### The densities of states near the Fermi level of crystals that contain nickel

The table collects calculated densities of states near the Fermi level for 9 crystals that contain nickel. The method was revTPSS, and the program VASP. The crystal structures had been relaxed beforehand with another method, r2SCAN. Unlike the other columns, the mean atomic mass was not calculated but taken from the formula.

| crystal | structure | mean atomic mass (u) | DOS within 0.2 eV of the Fermi level (states/eV per atom) |
|---|---|---|---|
| CoNiPdSi6 | P3m1 | 43.6 | 0.2 |
| Al2NiCu | P4mm | 44.1 | 0.3 |
| Ni3Pd2RuSi3 | Amm2 | 63.8 | 0.5 |
| YNi2B2C | I4/mmm | 40.0 | 0.5 |
| Fe2CoNi3Pt2 | Pmmm | 92.1 | 0.6 |
| TaNi3 | Pmmn | 89.3 | 0.6 |
| LaNi5 | P6/mmm | 72.1 | 0.9 |
| NiMo | Pmma | 77.3 | 0.9 |
| CoNiCuIr | P3m1 | 93.3 | 1.0 |

Crystals with a higher density of states near the Fermi level mostly have a higher mean atomic mass as well. Not every pair fits, however. For LaNi5 and Fe2CoNi3Pt2 the density of states near the Fermi level is 0.9 states/eV per atom and 0.6 states/eV per atom, and the mean atomic mass is 72.1 u and 92.1 u, so the higher density of states near the Fermi level here goes with the lower mean atomic mass.

The calculations leave open whether each of these crystals can be made, and some of them have so far existed only on paper.